**Table of band gap, effective hole mass and effective electron mass for crystals that contain indium**

For 15 crystals that contain indium, the band gap, effective hole mass and effective electron mass were calculated with PBEsol using Quantum ESPRESSO 7.5, and the results are collected below. The mean atomic mass is not a calculated result but follows from the chemical formula.

| crystal | band gap (eV) | mean atomic mass (u) | hole mass (mₑ) | electron mass (mₑ) |
|---|---|---|---|---|
| NbInS2O2 (P2_1) | 1.51 | 51 | 1.476 | 0.83 |
| Al2InB3N6 (P3m1) | 0.76 | 24 | 1.128 | 0.87 |
| CsInO2 (P6_3/mmc) | 2.20 | 70 | 0.864 | 0.29 |
| ScGa2In3N6 (C2/m) | 1.08 | 51 | 0.605 | 0.14 |
| MgZrInIr (F-43m) | 0.75 | 106 | 0.562 | 1.05 |
| Y2Sc3InN6 (Cm) | 0.62 | 43 | 0.547 | 0.34 |
| Sc2AlInN4 (Imma) | 0.66 | 36 | 0.531 | 0.38 |
| AlGa4InP6 (Cm) | 1.24 | 51 | 0.277 | 0.22 |
| Al3InAs2P2 (R3m) | 1.27 | 51 | 0.256 | 0.33 |
| AlGa2In3N6 (P31m) | 0.56 | 50 | 0.250 | 0.09 |
| Al3In2As3P2 (Imm2) | 1.18 | 60 | 0.194 | 0.10 |
| Al3GaInAs5 (Imm2) | 0.88 | 64 | 0.161 | 0.07 |
| Al2In4As3P3 (Cm) | 0.59 | 69 | 0.125 | 0.06 |
| Ga2InAsP2 (I-4m2) | 0.69 | 65 | 0.124 | 0.06 |
| In6AsP5 (C222) | 0.39 | 77 | 0.082 | 0.03 |

The effective hole mass is usually larger where the effective electron mass is larger. Compared with CsInO2, Sc2AlInN4 has a larger effective electron mass (0.38 mₑ versus 0.29 mₑ) and yet a smaller effective hole mass (0.531 mₑ versus 0.864 mₑ). A further departure occurs for Al3InAs2P2 and ScGa2In3N6: although Al3InAs2P2 has a larger effective electron mass (0.33 mₑ versus 0.14 mₑ), its effective hole mass (0.256 mₑ) is smaller than that of ScGa2In3N6 (0.605 mₑ). Of all entries, MgZrInIr has the largest effective electron mass, at 1.05 mₑ, and In6AsP5 the smallest effective electron mass, at 0.03 mₑ. The mean effective electron mass is 0.11 mₑ among the 6 crystals that contain arsenic and 0.47 mₑ among the rest.

With PBEsol, calculated band gaps usually fall short of measurement. The calculations say nothing about whether every one of these crystals can be made. Some are purely hypothetical.